The minimum optical phonon frequency, effective hole mass, density and band gap of crystals that contain lead

The table covers 16 crystals that contain lead. Its columns give the minimum optical phonon frequency, effective hole mass, density and band gap, as calculated with rVV10 in the unnamed code.

\begin{tabular}{lrrrr}
\hline
crystal & min. optical phonon at Γ (cm⁻¹) & hole mass (mₑ) & density (g/cm³) & band gap (eV) \\
\hline
GeSnPb2F8 (P4mm) & -150 & 3.41 & 6.7 & 3.42 \\
Pb4NClF4 (Cm) & 14 & 3.30 & 7.1 & 1.82 \\
PbSeO3 (P2\_1/m) & 50 & 2.10 & 6.8 & 2.72 \\
TaPb2BiO6 (Pmm2) & -128 & 1.40 & 8.6 & 1.24 \\
PbHCl2 (P2\_1/c) & 26 & 1.21 & 4.4 & 0.63 \\
ZnPb2F6 (I4/mmm) & -47 & 1.19 & 7.7 & 3.42 \\
ZnPb2Br6 (I4/mmm) & -51 & 1.02 & 6.1 & 1.05 \\
ScPbPBr2 (P-6m2) & -77 & 0.94 & 4.1 & 0.96 \\
ZnPbTe2 (P6\_3mc) & 17 & 0.86 & 6.4 & 0.42 \\
LuPbAsI2 (P-6m2) & -65 & 0.79 & 5.4 & 0.80 \\
ZnPbSe2 (P6\_3mc) & 19 & 0.76 & 6.3 & 0.56 \\
ScPbAsI2 (P-6m2) & -69 & 0.72 & 4.7 & 0.73 \\
TiSnPb2O6 (P4mm) & 41 & 0.64 & 7.8 & 1.14 \\
ZnPbSe2 (P3m1) & 19 & 0.45 & 5.8 & 0.48 \\
ZnPbTe2 (P3m1) & 16 & 0.38 & 5.9 & 0.33 \\
PbAs2Te2S2 (R-3m) & 31 & 0.22 & 5.9 & 0.36 \\
\hline
\end{tabular}

- Most crystals with a larger effective hole mass also show a larger band gap.
- Compare PbHCl2 and TiSnPb2O6. The effective hole mass is 1.21 mₑ for PbHCl2 and 0.64 mₑ for TiSnPb2O6. The band gap is 0.63 eV for PbHCl2 and 1.14 eV for TiSnPb2O6. So PbHCl2 has the larger effective hole mass but the smaller band gap.
- The smallest effective hole mass is found for PbAs2Te2S2, with 0.22 mₑ. The largest is found for GeSnPb2F8, with 3.41 mₑ.

The phonon frequencies are given in the table. Any negative entry is an imaginary frequency. Such a frequency indicates that the structure is not stable in this form.